The table below lists the density, c-axis thermal expansion coefficient at 300 K and entropy at 298 K of 10 crystals of space group R3m. I calculated all values with PBEsol in VASP.

| crystal | density (g/cm³) | c-axis thermal expansion coefficient at 300 K (×10⁻⁶/K) | entropy at 298 K (J/(K·mol of atoms)) |
|---|---|---|---|
| GaInN2 | 6.582 | 3.13 | 19.8 |
| GaTlAsP | 6.351 | 6.73 | 35.8 |
| GaInAs2 | 5.451 | 5.92 | 36.2 |
| ZnBeTeSe | 5.206 | 7.45 | 31.0 |
| Zn2TeS | 5.138 | 5.47 | 35.5 |
| RbIO3 | 4.842 | 30.66 | 31.7 |
| GaInP2 | 4.506 | 4.67 | 29.3 |
| GaAlP2 | 3.246 | 4.33 | 24.1 |
| Al2PN | 2.747 | 1.09 | 16.8 |
| Si7Ge | 2.745 | 3.03 | 20.8 |

The c-axis thermal expansion coefficient at 300 K ranges from 1.09 ×10⁻⁶/K for Al2PN to 30.66 ×10⁻⁶/K for RbIO3. As a tendency, the c-axis thermal expansion coefficient at 300 K and the entropy at 298 K rise together in this table. Compare RbIO3 with GaInAs2. Although RbIO3 has the larger c-axis thermal expansion coefficient at 300 K, 30.66 ×10⁻⁶/K against 5.92 ×10⁻⁶/K, its entropy at 298 K of 31.7 J/(K·mol of atoms) is lower than that of GaInAs2, 36.2 J/(K·mol of atoms). For GaInN2 3.13 ×10⁻⁶/K, GaInP2 4.67 ×10⁻⁶/K, GaInAs2 5.92 ×10⁻⁶/K, where one element is replaced by the next heavier member of its group, the c-axis thermal expansion coefficient at 300 K goes up every time.